# Computed maximum atomic spin moment and mean nearest-neighbour distance for crystals that contain tantalum

Listed below are the maximum atomic spin moment and mean nearest-neighbour distance of 6 crystals that contain tantalum, as calculated with PBEsol in VASP. Unlike the other quantities, the mean atomic mass was not calculated but derived from the formula.

```
crystal             mean atomic mass (u)  max. spin moment of an atom (μB)  mean nearest-neighbour distance (Å)
TiTa2VGe4 (P2/m)                   93.90                              0.79                                2.535
TaCrCN (R3m)                       64.74                              2.00                                2.080
Ta7Fe6 (R-3m)                     123.21                              1.21                                2.541
TaVO4 (Pmn2_1)                     49.31                              1.72                                1.918
TaAl3Co6Ni2 (Pmm2)                 61.07                              1.37                                2.436
TaCo3Ru2 (P3m1)                    93.31                              1.25                                2.502
```

A broad positive relation between mean atomic mass and mean nearest-neighbour distance is seen: the crystals with a higher mean atomic mass mostly show a larger mean nearest-neighbour distance. One deviation is seen for TaCrCN compared with TaAl3Co6Ni2: the mean atomic mass is higher for TaCrCN (64.74 u) than for TaAl3Co6Ni2 (61.07 u), whereas the mean nearest-neighbour distance of TaCrCN (2.080 Å) is smaller than that of TaAl3Co6Ni2 (2.436 Å).